## Maximum atomic spin moment and density across crystals that contain cobalt

The table lists the maximum atomic spin moment and density of 12 crystals that contain cobalt. All values were calculated with optB86b-vdW in VASP.

| crystal | structure | max. spin moment of an atom (μB) | density (g/cm³) |
|---|---|---|---|
| MgCo | WC type | 1.297 | 4.916 |
| Mn2Co | Fmmm | 1.497 | 8.696 |
| CdCo | WC type | 1.525 | 9.341 |
| CoRu2 | Fmmm | 1.587 | 11.016 |
| CoCu | WC type | 1.591 | 9.107 |
| Co2Ni | P4/nmm | 1.646 | 9.239 |
| CoAg | WC type | 1.754 | 9.818 |
| Fe2Co | Fmmm | 2.469 | 8.445 |
| KCoF3 | P4/mmm | 2.640 | 3.883 |
| RbCoF3 | P4/mmm | 2.646 | 4.836 |
| TlCoF3 | P4/mmm | 2.650 | 7.613 |
| FeCo2Pd | P2/m | 2.717 | 9.624 |

In this set, the maximum atomic spin moment and the density seem to vary independently of each other. Of all entries, FeCo2Pd has the largest maximum atomic spin moment (2.717 μB) and MgCo the smallest maximum atomic spin moment (1.297 μB). KCoF3 and TlCoF3 have nearly the same maximum atomic spin moment (2.640 μB and 2.650 μB) but clearly different density (3.883 g/cm³ and 7.613 g/cm³).